Table of layer spacing, electron affinity, effective electron mass and ionisation energy for sheets that contain selenium

This table covers 10 sheets that contain selenium. Listed are layer spacing, electron affinity, effective electron mass and ionisation energy, calculated at the PBE+D3(BJ) level with VASP.

\begin{tabular}{lrrrrr}
\hline
crystal & form & layer spacing (Å) & electron affinity (eV) & electron mass (mₑ) & ionisation energy (eV) \\
\hline
BiSbTe2Se & 3 layers & 9.87 & 4.535 & 0.08 & 4.845 \\
Bi2Sb2Te5Se & 2 layers & 10.03 & 4.498 & 0.09 & 4.868 \\
Bi2Se3 & 3 layers & 9.51 & 5.109 & 0.10 & 5.501 \\
GaSe & 2 layers & 7.95 & 3.946 & 0.14 & 5.436 \\
GaIn2Se3 & 2 layers & 8.23 & 4.458 & 0.15 & 5.578 \\
In4Se3S & 2 layers & 8.27 & 4.622 & 0.17 & 5.792 \\
GeSn2Se6 & 2 layers & 6.00 & 5.447 & 0.29 & 5.794 \\
SnSe2 & 2 layers & 6.00 & 5.287 & 0.31 & 5.933 \\
HfSnSe4 & 2 layers & 6.13 & 5.210 & 0.46 & 5.730 \\
WMoSe4 & 3 layers & 6.39 & 3.928 & 0.71 & 4.908 \\
\hline
\end{tabular}

Of all entries, GeSn2Se6 shows the largest electron affinity and WMoSe4 the smallest: 5.447 eV against 3.928 eV. In most pairs of crystals, the one with the higher ionisation energy also has the larger electron affinity.

Compare GaSe and BiSbTe2Se: GaSe has the higher ionisation energy (5.436 eV, 4.845 eV), yet its electron affinity of 3.946 eV is smaller than that of BiSbTe2Se, 4.535 eV. Averaged over the 3 crystals that contain tin, electron affinity is 5.315 eV. Over the other crystals it is 4.442 eV.